### The ionisation energy and electron affinity of films with (11-20) faces

The values in the table come from MS2 calculations in VASP 6.6.1 and give the ionisation energy and electron affinity of 11 films with (11-20) faces. The crystal structures come from an earlier relaxation with PBE.

```
crystal          crystal structure   film  ionisation energy (eV)  electron affinity (eV)
TiSiC2(11-20)                 P3m1  9.7 Å                     4.3                     3.1
CaCd2As2(11-20)              P-3m1  6.7 Å                     4.5                     4.1
GeSnTeSe(11-20)                R3m  6.3 Å                     4.8                     4.3
GeTe(11-20)                    R3m  8.5 Å                     4.9                     4.2
InSb(11-20)               wurtzite  9.4 Å                     4.9                     3.8
AlGa2As3(11-20)               P3m1  8.1 Å                     5.3                     4.0
NaAuTe(11-20)             P6_3/mmc  9.4 Å                     5.4                     3.2
GaInP2(11-20)                  R3m  8.1 Å                     5.5                     3.9
Al5As4P(11-20)                 R3m  8.0 Å                     5.7                     4.2
Cd2TeSe(11-20)                P3m1  6.8 Å                     5.8                     3.8
Cd5Se2S3(11-20)                R3m  4.3 Å                     6.1                     3.8
```

GeSnTeSe(11-20) has the largest electron affinity in the table, 4.3 eV, and TiSiC2(11-20) has the smallest, 3.1 eV. The table shows no clear relation between the ionisation energy and the electron affinity. Of the crystals in the table, 3 contain arsenic. Their mean electron affinity is 4.1 eV, that of the others 3.8 eV.